The elastic constant C11 and Young's modulus given here for 7 crystals of space group Im-3m were obtained by calculation, using PBE as implemented in the unnamed code.

```
crystal    C11 (GPa)  Young's modulus (GPa)
In7Mo          51.30                  26.69
Y3Mg4Sc        53.60                  55.96
Y3ScHg4        89.36                  71.41
Y3ScAu4       116.15                  77.39
Y3ScRh4       150.89                  93.25
Ta4Co7Ge6     300.22                 229.15
InMo7         309.82                 231.74
```

Every crystal holds the same place whether the table is sorted by elastic constant C11 or by Young's modulus.